**Table: maximum atomic spin moment and degree of spin polarisation near the Fermi level for crystals that contain boron**

I calculated the maximum atomic spin moment and degree of spin polarisation near the Fermi level of 13 crystals that contain boron with LAK in VASP 6.6.1. The results are in the table. The structures used here were relaxed beforehand with PBEsol. The mean atomic mass column comes from the formula, not from the calculations.

\begin{tabular}{lrrr}
\hline
crystal & max. spin moment of an atom (μB) & mean atomic mass (u) & degree of spin polarisation (\%) \\
\hline
MnMoB2O6 (R-3) & 4.471 & 26.9 & 100.00 \\
VMnB2O6 (R-3) & 4.216 & 22.3 & 100.00 \\
FeCo2NiB2 (Cm) & 2.670 & 42.3 & 60.10 \\
Fe2B (I4/mcm) & 2.476 & 40.8 & 53.08 \\
Mn2AlB2 (Cmmm) & 2.483 & 31.7 & 45.48 \\
TaFe2B4 (Immm) & 2.295 & 48.0 & 43.04 \\
PrRu3B2 (P6/mmm) & 1.891 & 77.6 & 42.77 \\
FeCoB2 (Pmn2\_1) & 2.225 & 34.1 & 39.23 \\
Mn3W3B4 (Amm2) & 2.758 & 76.0 & 29.31 \\
Fe2MoB4 (Immm) & 1.697 & 35.8 & 10.61 \\
MnCrB8 (P2/m) & 0.864 & 19.3 & 10.42 \\
MnWB8 (P2/m) & 0.899 & 32.5 & 8.78 \\
MnFeB2 (P2\_1/m) & 2.393 & 33.1 & 3.26 \\
\hline
\end{tabular}

Crystals with a higher degree of spin polarisation near the Fermi level mostly have a larger maximum atomic spin moment as well, though not without exceptions. Not every pair follows the tendency. Fe2B has a higher degree of spin polarisation near the Fermi level than Mn3W3B4 (53.08 % against 29.31 %), yet its maximum atomic spin moment of 2.476 μB is smaller than the 2.758 μB of Mn3W3B4. PrRu3B2 and MnFeB2 do not fit the tendency either. With 42.77 %, the degree of spin polarisation near the Fermi level of PrRu3B2 is higher than the 3.26 % of MnFeB2, but the maximum atomic spin moment of PrRu3B2 is smaller, at 1.891 μB against 2.393 μB.